For 9 crystals with the rock-salt structure the density, minimum direct gap and lattice parameter a were computed with r2SCAN, using VASP 6.6.1, and the results are listed below.

```
crystal  density (g/cm³)  minimum direct gap (eV)  a (Å)
NaF                  2.9                      7.4  4.582
BeO                  3.5                      9.6  3.624
CsI                  3.6                      4.5  7.793
BN                   3.9                      6.5  3.493
BeSe                 4.9                      3.6  4.917
SrO                  5.0                      3.8  5.169
InF                  5.4                      1.1  5.480
CuBr                 6.2                      1.8  5.352
TlBr                 6.3                      2.5  6.681
```

The minimum direct gap is largest for BeO, with 9.6 eV, and smallest for InF, with 1.1 eV. In most cases, a crystal whose minimum direct gap is larger has a density that is lower. An example that does not fit is TlBr against InF: 2.5 eV against 1.1 eV in minimum direct gap, but 6.3 g/cm³ against 5.4 g/cm³ in density, so the density of TlBr is higher.